Set: 12 films that contain phosphorus. Quantities: density of states near the Fermi level, band gap and mean nearest-neighbour distance. Source: PBEsol calculations in GPAW.

```
crystal          crystal structure                     film  DOS within 0.2 eV of the Fermi level (states/eV per atom)  band gap (eV)  mean nearest-neighbour distance (Å)
Mn2AsP(010)                 Pmc2_1                    5.9 Å                                                       0.81            0.0                               2.2431
Ru3SbP2(100)                     –   8 Å, Sb at the surface                                                       0.77            0.0                               2.3782
Ta3As2P(010)                  Imm2                    5.1 Å                                                       0.71            0.0                               2.5179
ZrTaNbP3(10-10)                  –  10 Å, Zr at the surface                                                       0.70            0.0                               2.5269
Ta2AsP(100)                   Imm2                    5.0 Å                                                       0.70            0.0                               2.4774
TaNbAsP(100)                  Imm2                    8.4 Å                                                       0.61            0.0                               2.4824
SrPbP(001)                       –   9 Å, Pb at the surface                                                       0.56            0.0                               2.6858
SiGeP2(010)                     Cm                    5.2 Å                                                       0.49            0.0                               2.3148
BaCu2AsP(101)                    –    8 Å, P at the surface                                                       0.36            0.0                               2.4884
InP(110)                 rock salt                    7.7 Å                                                       0.34            0.0                               2.6162
NbAsP(100)                    C2/m                   11.9 Å                                                       0.33            0.0                               2.4466
ZnGeAsP(11-20)                 R3m                    5.9 Å                                                       0.29            0.0                               2.3198
```

Of all entries, SrPbP(001) shows the largest mean nearest-neighbour distance, 2.6858 Å. At the other end is Mn2AsP(010), with 2.2431 Å. The density of states near the Fermi level and the mean nearest-neighbour distance show no clear relation in this table.